For 12 crystals of three elements, the elastic constant C33 and bulk modulus were calculated at the PBEsol level using SIESTA. The results are collected in the following table.

\begin{tabular}{lrrr}
\hline
crystal & structure & C33 (GPa) & bulk modulus (GPa) \\
\hline
LiAg3O2 & R-3m & 97.2 & 73.35 \\
MgSnTe2 & P4/mmm & 126.8 & 50.44 \\
Al2GaP3 & I-4m2 & 127.1 & 83.42 \\
GaInS2 & P4/mmm & 137.3 & 69.85 \\
MgSnSe2 & P4/mmm & 138.9 & 58.80 \\
MgSnS2 & P4/mmm & 152.2 & 64.44 \\
Sc3BiO6 & R3 & 197.8 & 155.82 \\
AlB2As3 & P3m1 & 260.1 & 104.95 \\
Mg3BN3 & P4/mmm & 265.7 & 119.89 \\
YInN2 & P4/mmm & 295.9 & 163.98 \\
WSiGe & I4mm & 447.4 & 209.33 \\
TiVC2 & P4/mmm & 656.5 & 292.28 \\
\hline
\end{tabular}

Crystals with a higher elastic constant C33 tend to have a higher bulk modulus as well. The trend does not hold for every pair. MgSnSe2 has the higher elastic constant C33 (138.9 GPa against 97.2 GPa), yet its bulk modulus is lower than that of LiAg3O2 (58.80 GPa against 73.35 GPa). The elastic constant C33 is highest for TiVC2 and lowest for LiAg3O2, at 656.5 GPa and 97.2 GPa respectively.